Calculated values: surface energy and mean nearest-neighbour distance of films that contain lanthanum

Listed below are the surface energy and mean nearest-neighbour distance of 19 films that contain lanthanum. All values were calculated with PBE in VASP.

| crystal | crystal structure | film | surface energy (J/m²) | mean nearest-neighbour distance (Å) |
|---|---|---|---|---|
| LaTe(001) | rock salt | 13.0 Å | 0.36 | 3.209 |
| LaSbTe(100) | P4/nmm | 4.4 Å | 0.46 | 3.069 |
| La2Sb(100) | I4/mmm | 9.3 Å | 0.78 | 3.268 |
| LaInO3(001) | Pnma | 8.7 Å | 1.01 | 2.199 |
| NaCaLaI6(11-20) | P312 | 11.9 Å | 0.15 | 3.098 |
| LaSi2(100) | I4_1/amd | 8.7 Å | 1.02 | 2.597 |
| La2ZnP2Te(11-20) | P-6m2 | 9.2 Å | 0.56 | 2.574 |
| LaBi3(111) | Cu3Au type | 11.6 Å | 0.42 | 3.375 |
| LaZnNi(10-10) | P-62m | 18.9 Å | 1.13 | 2.731 |
| SrLaI4(001) | C2/c | 9.3 Å | 0.28 | 3.267 |
| LaB6(110) | Pm-3m | 11.8 Å | 2.77 | 1.866 |
| LaNi2As2(100) | P4/nmm | 8.5 Å | 0.94 | 2.485 |
| La2InCu2(101) | P4/mbm | 7.1 Å | 0.96 | 2.770 |
| LaCl3(0001) | P6_3/m | 4.4 Å | 0.07 | 2.810 |
| BaLaGaO4(100) | I4mm | 4.0 Å | 0.65 | 2.157 |
| La2CdCu2(100) | Cmmm | 4.3 Å | 0.98 | 2.760 |
| LaSn3(111) | Cu3Au type | 8.3 Å | 0.51 | 3.184 |
| LaMnSi2(001) | Cmcm | 6.0 Å | 1.32 | 2.558 |
| La2InNi2(101) | P4/mbm | 5.2 Å | 0.94 | 2.554 |

The mean nearest-neighbour distance is largest for LaBi3(111) (3.375 Å) and smallest for LaB6(110) (1.866 Å). As a tendency, a lower surface energy is found together with a larger mean nearest-neighbour distance. Compared with BaLaGaO4(100), LaZnNi(10-10) has the larger mean nearest-neighbour distance (2.731 Å against 2.157 Å), yet its surface energy is higher, at 1.13 J/m² against 0.65 J/m². Likewise, La2Sb(100) has a larger mean nearest-neighbour distance than LaCl3(0001) (3.268 Å vs. 2.810 Å) but a higher surface energy (0.78 J/m² vs. 0.07 J/m²).